For 12 point defects in crystals that contain germanium, I ran PET-OMat-S calculations in UPET 0.3.1 and collected the outward shift of the neighbours, maximum shift of a host atom and defect formation energy in the table below.

| crystal | crystal structure | defect | mean outward shift of neighbours (Å) | max. shift of a host atom (Å) | defect formation energy (eV) |
|---|---|---|---|---|---|
| Ge3Sn | Cm | Ge vacancy (site 8 of 9), cell of 23 atoms | -0.24 | 0.55 | 2.14 |
| Si4Ge3Sn | P3m1 | Ge vacancy (next to 4 Ge), cell of 31 atoms | -0.17 | 0.29 | 2.37 |
| Si5GeC2 | Pmm2 | C vacancy (site 2 of 2), cell of 31 atoms | -0.12 | 0.84 | 1.67 |
| ScAuGe | P6_3mc | Sc vacancy, cell of 35 atoms | -0.04 | 0.16 | 2.27 |
| TiVSi2Ge2 | F222 | V vacancy, cell of 35 atoms | -0.04 | 0.11 | 2.79 |
| K3AuGe4 | Pmmn | Au-on-Ge antisite (site 2 of 2), cell of 32 atoms | -0.02 | 0.53 | 0.84 |
| Zr3Ti3SiGe2 | P-62m | Ge vacancy, cell of 26 atoms | -0.01 | 0.11 | 3.85 |
| W2MoSi5Ge | Cm | Ge-on-Si antisite (next to 1 Mo, 5 Si and 4 W), cell of 27 atoms | 0.02 | 0.03 | 0.71 |
| HfAgGe | I4/mmm | Ag-on-Ge antisite, cell of 30 atoms | 0.07 | 0.11 | 1.52 |
| Si4Ge5Pb | R3m | Pb-on-Si antisite (site 4 of 4), cell of 30 atoms | 0.24 | 0.24 | 0.81 |
| CrGeTe3 | – | Te-on-Cr antisite, sheet, cell of 30 atoms | 0.25 | 0.25 | 1.15 |
| Si4Ge2SnC3 | P3m1 | Ge-on-C antisite (site 2 of 3), cell of 30 atoms | 0.33 | 0.49 | -0.37 |

The defect formation energy and the outward shift of the neighbours tend to move in opposite directions in this table. The Ge vacancy in Zr3Ti3SiGe2 has a higher defect formation energy than the Ge vacancy in Ge3Sn (3.85 eV vs. 2.14 eV), yet the outward shift of the neighbours of the Ge vacancy in Zr3Ti3SiGe2 is larger: -0.01 Å vs. -0.24 Å. The trend also fails for the Te-on-Cr antisite in CrGeTe3 and the Ge-on-Si antisite in W2MoSi5Ge. For the Te-on-Cr antisite in CrGeTe3 the defect formation energy is 1.15 eV, against 0.71 eV for the Ge-on-Si antisite in W2MoSi5Ge, so its defect formation energy is higher. Its outward shift of the neighbours, however, is larger: 0.25 Å compared with 0.02 Å. The defect formation energy ranges from -0.37 eV for the Ge-on-C antisite in Si4Ge2SnC3 up to 3.85 eV for the Ge vacancy in Zr3Ti3SiGe2.